# Results for crystals that contain tin: band gaps

We ran PBE+D3(BJ) calculations in GPAW for 10 crystals that contain tin, and the table gives their band gaps. Structural relaxation was done beforehand, with PBEsol. The mean atomic mass needs no calculation, since the formula already fixes it.

| crystal | band gap (eV) | mean atomic mass (u) |
|---|---|---|
| Al4SiSnO10 (Amm2) | 3.82 | 25.92 |
| Si2GeSnO8 (P2) | 2.90 | 31.29 |
| MgSnO2 (P2_1/m) | 1.75 | 43.75 |
| ZnSnO3 (R3c) | 1.31 | 46.42 |
| SnC (wurtzite) | 1.10 | 65.36 |
| Li2SnPbI6 (P4/mmm) | 0.51 | 110.12 |
| CdAu2SnSe4 (I-42m) | 0.00 | 117.62 |
| SnTe2 (Fd-3m) | 0.00 | 124.64 |
| CdSnBiSb (R3m) | 0.00 | 140.47 |
| Ge3Sn (R3m) | 0.00 | 84.15 |

Averaged over the 4 crystals that contain oxygen, the band gap is 2.44 eV, against 0.27 eV for the rest. The band gap and the mean atomic mass tend to move in opposite directions: a larger band gap usually comes with a lower mean atomic mass. Compare Li2SnPbI6 with Ge3Sn. With 0.51 eV, Li2SnPbI6 has a larger band gap than Ge3Sn (0.00 eV), and still its mean atomic mass of 110.12 u is higher than that of Ge3Sn, which is 84.15 u.